The table lists elastic constant C12, estimated Vickers hardness, mean nearest-neighbour distance and Debye temperature for 10 crystals of space group P-43m that contain phosphorus. All values were calculated at the MACE-MPA-0 level with MACE 0.3.16.

| crystal | C12 (GPa) | estimated Vickers hardness (GPa) | mean nearest-neighbour distance (Å) | elastic Debye temperature (K) |
|---|---|---|---|---|
| B4PN3 | 178.5 | 15.5 | 1.69 | 963 |
| GaB3P4 | 94.7 | 9.5 | 2.04 | 591 |
| InB3P4 | 92.8 | 6.5 | 2.10 | 457 |
| In4PN3 | 92.7 | 5.6 | 2.24 | 315 |
| AlB3P4 | 89.1 | 8.2 | 2.03 | 612 |
| Al4As3P | 72.1 | 5.8 | 2.43 | 399 |
| In4As3P | 48.0 | 3.4 | 2.63 | 228 |
| Al4Sb3P | 45.1 | 4.4 | 2.52 | 302 |
| Ga4Sb3P | 42.1 | 4.2 | 2.51 | 257 |
| In4Sb3P | 37.3 | 2.7 | 2.71 | 190 |

Mean nearest-neighbour distance: maximum 2.71 Å for In4Sb3P, minimum 1.69 Å for B4PN3. A larger mean nearest-neighbour distance mostly goes with a lower Debye temperature. Al4As3P and In4PN3 do not follow this tendency. The mean nearest-neighbour distance of Al4As3P is larger (2.43 Å vs. 2.24 Å), yet its Debye temperature is higher than that of In4PN3 (399 K vs. 315 K). Mean nearest-neighbour distance neither rises nor falls consistently down the group in the series Al4Sb3P 2.52 Å, Ga4Sb3P 2.51 Å, In4Sb3P 2.71 Å.